## Band gap, volume per atom and density of crystals of the NiAs type

The following table gathers 10 crystals of the NiAs type. For each of them, the band gap, volume per atom and density were obtained by calculation with r2SCAN in VASP 6.6.1.

| crystal | band gap (eV) | volume per atom (Å³) | density (g/cm³) |
|---|---|---|---|
| KF | 6.87 | 18.79 | 2.6 |
| KCl | 5.77 | 31.14 | 2.0 |
| KBr | 5.00 | 36.19 | 2.7 |
| KI | 4.42 | 44.65 | 3.1 |
| CsH | 2.59 | 32.64 | 3.4 |
| AgCl | 1.43 | 21.52 | 5.5 |
| PbSe | 0.12 | 29.87 | 8.0 |
| SiC | 0.00 | 8.31 | 4.0 |
| BBi | 0.00 | 18.70 | 9.8 |
| InP | 0.00 | 21.07 | 5.7 |

Of all the crystals in the table, BBi has the highest density, 9.8 g/cm³, and KCl the lowest, 2.0 g/cm³. Crystals with a higher density tend to have a smaller band gap, though the rule is not without exceptions.

PbSe is an exception: its density is higher than that of SiC (8.0 g/cm³ against 4.0 g/cm³), yet its band gap is larger, 0.12 eV against 0.00 eV. Consider the series KF 2.6 g/cm³, KCl 2.0 g/cm³, KBr 2.7 g/cm³, KI 3.1 g/cm³. One element is replaced by the next one down its group, but the density does not change in one direction throughout.